**Calculated minimum direct gaps of crystals that contain sulfur**

The following table holds the minimum direct gaps of 18 crystals that contain sulfur. The values come from calculations in VASP with B3LYP. All calculations start from structures relaxed earlier with r2SCAN. The mean atomic mass is taken from the formula, not calculated.

```json
[
  {"crystal": "MgS", "structure": "P6_3mc", "minimum direct gap (eV)": 5.01, "mean atomic mass (u)": 28.18},
  {"crystal": "K5LiS3", "structure": "P-62m", "minimum direct gap (eV)": 2.97, "mean atomic mass (u)": 33.18},
  {"crystal": "K5NaS3", "structure": "P-62m", "minimum direct gap (eV)": 2.72, "mean atomic mass (u)": 34.96},
  {"crystal": "K5CuS3", "structure": "P-62m", "minimum direct gap (eV)": 2.07, "mean atomic mass (u)": 39.47},
  {"crystal": "ZnS", "structure": "P6_3mc", "minimum direct gap (eV)": 3.73, "mean atomic mass (u)": 48.72},
  {"crystal": "RuS2", "structure": "Pa-3", "minimum direct gap (eV)": 2.62, "mean atomic mass (u)": 55.06},
  {"crystal": "Ge8Se5S3", "structure": "C2/m", "minimum direct gap (eV)": 0.26, "mean atomic mass (u)": 67.00},
  {"crystal": "CuAgSb2S4", "structure": "Pmn2_1", "minimum direct gap (eV)": 2.09, "mean atomic mass (u)": 67.90},
  {"crystal": "CdS", "structure": "P6_3mc", "minimum direct gap (eV)": 2.47, "mean atomic mass (u)": 72.23},
  {"crystal": "Cd7Se3S4", "structure": "R3m", "minimum direct gap (eV)": 1.82, "mean atomic mass (u)": 82.29},
  {"crystal": "In2TeS", "structure": "Pmn2_1", "minimum direct gap (eV)": 2.26, "mean atomic mass (u)": 97.32},
  {"crystal": "Cd4Te2SeS", "structure": "P3m1", "minimum direct gap (eV)": 1.15, "mean atomic mass (u)": 101.98},
  {"crystal": "Cd6Te3Se2S", "structure": "P3m1", "minimum direct gap (eV)": 1.20, "mean atomic mass (u)": 103.94},
  {"crystal": "CdHgSeS", "structure": "Ima2", "minimum direct gap (eV)": 1.13, "mean atomic mass (u)": 106.01},
  {"crystal": "PbS", "structure": "rock salt", "minimum direct gap (eV)": 1.47, "mean atomic mass (u)": 119.63},
  {"crystal": "SnPb4Se2S3", "structure": "I4/mmm", "minimum direct gap (eV)": 1.05, "mean atomic mass (u)": 120.16},
  {"crystal": "Pb2TeS", "structure": "Cm", "minimum direct gap (eV)": 1.73, "mean atomic mass (u)": 143.51},
  {"crystal": "Pb3Te2S", "structure": "I4/mmm", "minimum direct gap (eV)": 1.20, "mean atomic mass (u)": 151.48}
]
```

- Across the table, the minimum direct gap mostly decreases as the mean atomic mass increases.
- Pb2TeS and Ge8Se5S3 depart from this tendency. The mean atomic mass of Pb2TeS is higher (143.51 u against 67.00 u), but its minimum direct gap is larger (1.73 eV against 0.26 eV).
- The minimum direct gap ranges from 0.26 eV for Ge8Se5S3 to 5.01 eV for MgS.